## Formation energy and maximum atomic spin moment of crystals that contain scandium

This brief covers 10 crystals that contain scandium. For each, it gives formation energy and maximum atomic spin moment. The values come from PBE calculations run in VASP. The results do not establish that every crystal can be made. Some exist only on paper.

```
crystal              formation energy (eV/atom)  max. spin moment of an atom (μB)
ScMn11W (Cm)                             -0.011                               1.7
ScCr2Ge2 (P2/c)                          -0.250                               2.6
Sc2VC4 (Ibam)                            -0.253                               0.3
Sc2Fe2Sn (P4/mbm)                        -0.255                               2.1
Sc4Zn3InCo4 (Amm2)                       -0.267                               1.2
ScV2SiB (Cmcm)                           -0.276                               0.0
ScFeRh (Imma)                            -0.534                               2.2
LuScMn12P7 (Pm)                          -0.727                               2.5
Sc5Ni4Si4Ge2 (Immm)                      -0.824                               0.0
GdSc3O6 (Cm)                             -3.407                               6.8
```

In this set, the formation energy does not follow the maximum atomic spin moment in any clear way.